## Notes on lattice parameter a and density of crystals of space group P-62m

This table holds the lattice parameter a and density of 10 crystals of space group P-62m, calculated with AM05 in VASP 6.6.1.

```
crystal,a (Å),density (g/cm³)
Li18SbAs5,7.64,2.6
CaAgAs,7.11,6.0
NbMoSi,6.88,8.0
Al2Ni,6.88,4.7
Pd2Ge,6.72,10.8
TaAs,6.43,10.9
TaP,6.14,10.1
TaN,5.17,14.5
TaNb2N3,5.09,10.5
TaW2N3,4.97,16.1
```

Sorting by density roughly reverses the order by lattice parameter a, since higher densities tend to come with smaller lattice parameters a. One pair that does not fit is Pd2Ge (density 10.8 g/cm³, lattice parameter a 6.72 Å) and TaP (density 10.1 g/cm³, lattice parameter a 6.14 Å). The density of Pd2Ge is higher, and still its lattice parameter a is larger. Going down the group in the series TaN 5.17 Å, TaP 6.14 Å, TaAs 6.43 Å, the lattice parameter a rises at every step. I split the table: the 3 crystals that contain nitrogen average 5.08 Å in lattice parameter a, the remaining ones 6.83 Å. I get the largest lattice parameter a for Li18SbAs5, at 7.64 Å, and the smallest lattice parameter a for TaW2N3, at 4.97 Å.